## Maximum atomic spin moment and mean nearest-neighbour distance calculated for crystals of space group Immm

Here we turn to 16 crystals of space group Immm, whose maximum atomic spin moment and mean nearest-neighbour distance were calculated with PBE. All calculations were made in Quantum ESPRESSO, and the table below sets out the results.

```
crystal,max. spin moment of an atom (μB),mean nearest-neighbour distance (Å)
AlFeF5,3.34,1.841
MnFeCo2,2.71,2.450
Zr2VCN2,0.12,2.218
Ni2Pd,0.81,2.550
ZrTi2RuO8,1.05,1.986
Sc3FeC4,0.68,1.871
Ni3Pd2,0.83,2.501
Fe2Ni3,2.73,2.498
Mn2Pt,3.61,2.711
Sr3Ni2O5,0.31,2.115
Ni2Pt,0.76,2.575
HfV3O8,0.86,1.945
Fe3Ni2,2.69,2.466
CsFeS2,2.78,2.546
Zr3VO8,0.81,2.014
Pt2RhIrO8,0.23,1.989
```

One looks in vain here for a clear link between the maximum atomic spin moment and the mean nearest-neighbour distance. The largest maximum atomic spin moment in the table belongs to Mn2Pt (3.61 μB), the smallest to Zr2VCN2 (0.12 μB). Averaged over the 6 crystals that contain iron, the maximum atomic spin moment comes to 2.49 μB, compared with 0.94 μB for the rest.